Films that contain selenium: minimum direct gap and ionisation energy

Calculations with HSE06+D3(BJ) in VASP give the minimum direct gap and ionisation energy of the 7 films that contain selenium listed in the table below. A word on the structures: they were relaxed with PBE before the calculations reported here.

| crystal | crystal structure | film | minimum direct gap (eV) | ionisation energy (eV) |
|---|---|---|---|---|
| Bi3SbTe5Se(010) | Cm | 8.6 Å | 1.59 | 5.47 |
| HgSe(110) | zinc blende | 15.5 Å | 0.68 | 5.78 |
| CdSe(10-10) | wurtzite | 7.6 Å | 2.19 | 6.28 |
| ZnSe(10-10) | wurtzite | 14.0 Å | 2.61 | 6.31 |
| Zn2CdSe2S(010) | Cm | 6.1 Å | 2.83 | 6.39 |
| CdHgSeS(11-20) | P3m1 | 8.6 Å | 2.01 | 6.40 |
| Cd2SeS(11-20) | P3m1 | 8.6 Å | 2.62 | 6.59 |

Of all the crystals in the table, Cd2SeS(11-20) has the highest ionisation energy, 6.59 eV, and Bi3SbTe5Se(010) the lowest, 5.47 eV. Crystals with a higher ionisation energy tend to have a larger minimum direct gap as well, though the rule is not without exceptions. CdHgSeS(11-20) is an exception: its ionisation energy is higher than that of ZnSe(10-10) (6.40 eV against 6.31 eV), yet its minimum direct gap is smaller, 2.01 eV against 2.61 eV.